Crystals of space group P-43m that contain gold: density, formation energy and lattice parameter a

Using the unnamed code with PBEsol, the density, formation energy and lattice parameter a were calculated for 9 crystals of space group P-43m that contain gold. The table below shows what came out. Unlike the other columns, the mean atomic mass needs no calculation of this kind. We can work it out from the formula alone.

```
crystal	density (g/cm³)	formation energy (eV/atom)	mean atomic mass (u)	a (Å)
InAu4Pd7	12.07	0.2605	137.3	6.10
Au4SO	11.52	0.0270	139.3	4.94
In7Au4Pd	10.47	-0.2004	141.5	6.46
In7CuAu4	10.26	-0.1615	137.9	6.45
In7Au4Sn	10.11	-0.2444	142.5	6.55
In7Au4Sb	10.01	-0.2233	142.8	6.57
Ga3In5Au4	9.96	-0.2177	130.9	6.40
Sc4Au4GeSn3	8.98	-0.8004	116.4	6.37
Sc4Au4Ge3Sn	8.85	-0.7610	108.7	6.26
```

The crystal with the largest lattice parameter a is In7Au4Sb (6.57 Å), and the one with the smallest lattice parameter a is Au4SO (4.94 Å). As a rule, crystals with a larger lattice parameter a also have a higher mean atomic mass, though the rule does not hold in every case. One exception is given by Ga3In5Au4 and Au4SO, with values of lattice parameter a of 6.40 Å and 4.94 Å and values of mean atomic mass of 130.9 u and 139.3 u. Here the crystal with the larger lattice parameter a, Ga3In5Au4, has the lower mean atomic mass. Likewise, Sc4Au4GeSn3 and InAu4Pd7 do not fit the tendency. The lattice parameter a of Sc4Au4GeSn3 (6.37 Å) is larger than that of InAu4Pd7 (6.10 Å), while the mean atomic mass of Sc4Au4GeSn3 (116.4 u) is lower than the mean atomic mass of InAu4Pd7 (137.3 u). Taking the mean lattice parameter a over the 6 crystals that contain indium gives 6.42 Å. For the remaining crystals, the mean is 5.86 Å.